Density of states near the Fermi level and work function of films that contain silicon

The table below lists the density of states near the Fermi level and work function of 10 films that contain silicon, calculated with revPBE in VASP. Before these calculations, the structures had been relaxed with a different method, PBEsol.

```
crystal       crystal structure    film  DOS within 0.2 eV of the Fermi level (states/eV per atom)  work function (eV)
TaSi2(0001)              P6_422   6.6 Å                                                        0.8                 4.1
NiSi(001)                  Pnma  13.8 Å                                                        0.4                 4.3
WSiGe(100)                 C2/m  12.4 Å                                                        0.5                 4.3
LaMnSi(100)              P4/nmm  10.0 Å                                                        0.8                 2.7
PdPtSi2(100)             Pmn2_1   7.1 Å                                                        0.4                 4.7
ZrHfSi2(100)             P2_1/c  12.2 Å                                                        0.5                 4.2
VReSi4(100)                C2/m  19.1 Å                                                        0.4                 4.4
CoSi2(111)             fluorite   9.2 Å                                                        0.7                 5.1
NbSi2(0001)              P6_222   6.6 Å                                                        0.9                 3.9
TiSi2(001)                 Cmcm   5.3 Å                                                        0.5                 4.3
```

CoSi2(111) has the largest work function, 5.1 eV, and LaMnSi(100) the smallest, 2.7 eV. Compare the work function and density of states near the Fermi level columns: a larger work function tends to go with a lower density of states near the Fermi level. An exception is CoSi2(111): its work function is larger than that of NiSi(001) (5.1 eV against 4.3 eV), yet its density of states near the Fermi level is higher (0.7 states/eV per atom against 0.4 states/eV per atom).